For 14 crystals that contain copper, the table gives the mean nearest-neighbour distance and density as calculated with revPBE in SIESTA 5.4.2. The mean atomic mass is not a calculated result. It follows from the formula.

| crystal | structure | mean atomic mass (u) | mean nearest-neighbour distance (Å) | density (g/cm³) |
|---|---|---|---|---|
| Al5CuAg4 | P-6m2 | 63.0 | 2.770 | 6.3 |
| Ni3Cu2AgSn2 | Pmm2 | 81.1 | 2.654 | 9.1 |
| In8CoCuPd2 | P422 | 104.5 | 2.810 | 8.2 |
| CuInS2 | I-42d | 60.6 | 2.419 | 4.4 |
| Al8CoNiCu4Pt2 | Fmm2 | 61.1 | 2.555 | 7.5 |
| Ni3Cu3Sn2 | Pm | 75.5 | 2.589 | 9.0 |
| CuW3 | Cu3Au type | 153.8 | 2.790 | 16.6 |
| Ni3Cu5 | P2/m | 61.7 | 2.535 | 8.7 |
| Ni2Cu2Ir | R-3m | 87.3 | 2.557 | 11.6 |
| Ta2Cu | P4/mmm | 141.8 | 2.614 | 12.9 |
| InCuO | Cmme | 64.8 | 2.045 | 5.6 |
| Ni3Cu2AgGe2 | Pmm2 | 69.5 | 2.564 | 8.7 |
| CuAu2Pt3Sn6 | P-3m1 | 146.2 | 2.766 | 11.0 |
| Al2Cu | P4/mmm | 39.2 | 2.538 | 3.9 |

In most cases, a higher mean atomic mass goes together with a larger mean nearest-neighbour distance. The tendency does not hold for Ni2Cu2Ir and Al5CuAg4. With 87.3 u against 63.0 u, Ni2Cu2Ir has the higher mean atomic mass, yet its mean nearest-neighbour distance (2.557 Å) is smaller than that of Al5CuAg4 (2.770 Å).

A further case is InCuO, which has a higher mean atomic mass than Al8CoNiCu4Pt2 (64.8 u and 61.1 u) but a mean nearest-neighbour distance that is smaller than the one for Al8CoNiCu4Pt2 (2.045 Å versus 2.555 Å). Of all crystals in the table, In8CoCuPd2 has the largest mean nearest-neighbour distance (2.810 Å) and InCuO the smallest (2.045 Å).

Whether all of these crystals can be made remains open, since calculations of this kind do not show it. Some exist only on paper.